**Computed net spin moment per atom and density of states near the Fermi level for a set of films that contain rhodium**

Calculated values of net spin moment per atom and density of states near the Fermi level are reported here for 7 films that contain rhodium. They were obtained with FLEUR at the PBE level. The crystal structures had previously been relaxed with PBEsol.

| crystal | crystal structure | film | net moment per atom (μB) | DOS within 0.2 eV of the Fermi level (states/eV per atom) |
|---|---|---|---|---|
| Al2Fe3Rh5(110) | – | 10 Å, Al at the surface | 1.3 | 0.773 |
| Zr2Fe3Rh5(110) | – | 10 Å, Zr at the surface | 1.2 | 1.014 |
| V2RhIr(110) | – | 8 Å, Rh at the surface | 0.0 | 1.240 |
| CoNiRh2(100) | – | 8 Å, Ni at the surface | 1.0 | 1.458 |
| CoRh(11-20) | R-3m | 7.8 Å | 1.1 | 1.486 |
| MnRh(110) | CsCl type | 12.7 Å | 2.1 | 0.941 |
| Mn2Fe3Rh5(110) | – | 10 Å, Mn at the surface | 2.2 | 0.968 |

The values of net spin moment per atom span the interval between 0.0 μB, for V2RhIr(110), and 2.2 μB, for Mn2Fe3Rh5(110). The density of states near the Fermi level and the net spin moment per atom are inversely correlated in this set: a higher density of states near the Fermi level is mostly accompanied by a smaller net spin moment per atom. The trend does not hold for CoRh(11-20) and V2RhIr(110). The density of states near the Fermi level is higher for CoRh(11-20) (1.486 states/eV per atom) than for V2RhIr(110) (1.240 states/eV per atom), but the net spin moment per atom of CoRh(11-20), 1.1 μB, is larger than the 0.0 μB of V2RhIr(110). Mn2Fe3Rh5(110) and Al2Fe3Rh5(110) also run counter to the trend: although the density of states near the Fermi level of Mn2Fe3Rh5(110) is higher (0.968 states/eV per atom compared with 0.773 states/eV per atom), its net spin moment per atom, at 2.2 μB, is larger than that of Al2Fe3Rh5(110), at 1.3 μB.